Calculated shear modulus and density of crystals that contain carbon

The table lists the shear modulus and density of 13 crystals that contain carbon, all calculated with PET-OMat-S in UPET.

| crystal | structure | shear modulus (GPa) | density (g/cm³) |
|---|---|---|---|
| TiTaWC3 | I4mm | 176 | 11.645 |
| Ta4CrC5 | R-3m | 173 | 12.902 |
| Ta4WC5 | Immm | 172 | 14.508 |
| TaNbCN | P6_3mc | 162 | 10.957 |
| TaNbCN | Pma2 | 148 | 11.281 |
| V3CN2 | Immm | 143 | 6.007 |
| V3WSi2C2 | P3m1 | 118 | 7.350 |
| Hf5TaSi2C4 | P-3m1 | 118 | 11.377 |
| Mn6AlCuC2 | P4/mmm | 76 | 6.625 |
| MgNi3C | Pm-3m | 67 | 6.381 |
| GeSn2C | R3m | 30 | 5.859 |
| Si2Ge3Sn2C | Amm2 | 28 | 4.920 |
| Ta3Nb3P5C | R32 | 18 | 7.368 |

Taken over the whole table, a higher density is mostly found together with a higher shear modulus. The tendency does not hold for V3CN2 and Ta3Nb3P5C. Of the two, V3CN2 has the higher shear modulus (143 GPa against 18 GPa), while its density is lower: 6.007 g/cm³ against 7.368 g/cm³. Among these crystals, Ta4WC5 has the highest density, at 14.508 g/cm³, while Si2Ge3Sn2C has the lowest, at 4.920 g/cm³.